## Table of density, formation energy and band gap for crystals that contain bromine

Here are calculated density, formation energy and band gap for 8 crystals that contain bromine. The calculations were done with PBE in VASP. The mean atomic mass column comes from the chemical formula alone.

```
crystal              density (g/cm³)  mean atomic mass (u)  formation energy (eV/atom)  band gap (eV)
K2OsH5Br (I4mm)                3.555                 39.26                     −0.2121            0.3
LiCuBrF (R3m)                  3.860                 42.35                     −1.4141            0.8
Na5Br4Cl (I4/mmm)              2.928                 47.00                     −1.6808            4.2
K2Zn3P2Br2 (Ima2)              3.192                 55.12                     −0.7409            2.2
MoSnBr2N2 (P-6m2)              5.048                 67.08                      0.0385            0.0
In2Ag4BrCl5 (P3m1)             3.916                 76.52                     −0.5489            1.5
Cs2Sn2Br3Cl3 (Amm2)            3.678                 84.93                     −1.4051            1.1
GaIn3Br3 (Pm-3m)               4.942                 93.41                     −0.5216            0.0
```

I see a general tendency for a larger band gap to go with a lower formation energy. One exception is K2Zn3P2Br2: its band gap is larger than that of LiCuBrF (2.2 eV against 0.8 eV), yet its formation energy is higher (−0.7409 eV/atom against −1.4141 eV/atom). Formation energy ranges from −1.6808 eV/atom for Na5Br4Cl up to 0.0385 eV/atom for MoSnBr2N2.